### Crystals of two elements and their computed mean nearest-neighbour distance, density and formation energy

The table below covers 14 crystals of two elements. For each one it gives the mean nearest-neighbour distance, density and formation energy as I computed them with SevenNet-l3i5 in SevenNet 0.13.0.

| crystal | structure | mean nearest-neighbour distance (Å) | density (g/cm³) | formation energy (eV/atom) |
|---|---|---|---|---|
| ZrHf | WC type | 3.16 | 9.7 | 0.0049 |
| SiGe3 | P-4m2 | 2.44 | 4.5 | 0.0021 |
| SiGe4 | C2/m | 2.43 | 4.6 | -0.0002 |
| Al5Cu2 | P6_3/mmc | 2.51 | 4.1 | -0.1055 |
| Fe3Pt | Cu3Au type | 2.64 | 11.5 | -0.1531 |
| AuSn | NiAs type | 2.90 | 11.0 | -0.1898 |
| RbBi2 | cubic Laves | 3.63 | 7.3 | -0.2971 |
| SnSe2 | Fd-3m | 2.75 | 5.4 | -0.3356 |
| BP | R-3m | 1.88 | 3.0 | -0.3629 |
| LiBi | P4/mmm | 3.20 | 7.4 | -0.3698 |
| Mg3Au | P6_3/mmc | 2.75 | 5.5 | -0.3914 |
| LaPd5 | P6/mmm | 2.78 | 9.8 | -0.5746 |
| CoSi | P2_13 | 2.32 | 6.6 | -0.6347 |
| ZrO2 | C2/m | 2.03 | 4.4 | -3.2936 |

I get the largest mean nearest-neighbour distance for RbBi2, 3.63 Å, and the smallest mean nearest-neighbour distance for BP, 1.88 Å. In general, the mean nearest-neighbour distance and the density go up together here. Where the mean nearest-neighbour distance is larger, the density tends to be higher too. I'd point to RbBi2 and Fe3Pt as one exception. The mean nearest-neighbour distance is 3.63 Å for RbBi2 and 2.64 Å for Fe3Pt, while the density is 7.3 g/cm³ for RbBi2 and 11.5 g/cm³ for Fe3Pt, so the density of RbBi2 is lower despite its larger mean nearest-neighbour distance. SnSe2 and LaPd5 are a good example that a similar mean nearest-neighbour distance doesn't mean a similar density. The mean nearest-neighbour distance values are 2.75 Å and 2.78 Å, the density values 5.4 g/cm³ and 9.8 g/cm³.